## Calculated values of maximum zone-centre phonon frequency without LO shift, mean nearest-neighbour distance and minimum optical phonon frequency for crystals that contain sulfur

The table below lists the maximum zone-centre phonon frequency without LO shift, mean nearest-neighbour distance and minimum optical phonon frequency of 7 crystals that contain sulfur, as they were calculated with SCAN in VASP.

```
crystal  structure  max. phonon at Γ, no LO shift (cm⁻¹)  mean nearest-neighbour distance (Å)  min. optical phonon at Γ (cm⁻¹)
Pb2TeS      P4/mmm                                    90                                 3.12                             -128
Sn2TeS      P4/mmm                                    96                                 3.05                             -145
Sn3Se2S      P-3m1                                   181                                 2.96                              -89
Ge2SeS        Pmm2                                   234                                 2.57                              -97
Ba3SeS2      P-6m2                                   234                                 3.22                               62
CdS       wurtzite                                   303                                 2.54                               44
BaTiS3         R3m                                   327                                 2.51                               89
```

Crystals with a larger mean nearest-neighbour distance tended to have a lower maximum zone-centre phonon frequency without LO shift. An exception was found in Ba3SeS2 and Sn2TeS. Although the mean nearest-neighbour distance was larger for Ba3SeS2 (3.22 Å) than for Sn2TeS (3.05 Å), the maximum zone-centre phonon frequency without LO shift of Ba3SeS2 was higher: 234 cm⁻¹ against 96 cm⁻¹. Among the crystals of the table, Ba3SeS2 had the largest mean nearest-neighbour distance, at 3.22 Å, and BaTiS3 the smallest, at 2.51 Å.

In the table of phonon frequencies, a negative entry stood for an imaginary frequency, and such a frequency showed that the structure was not stable in this form.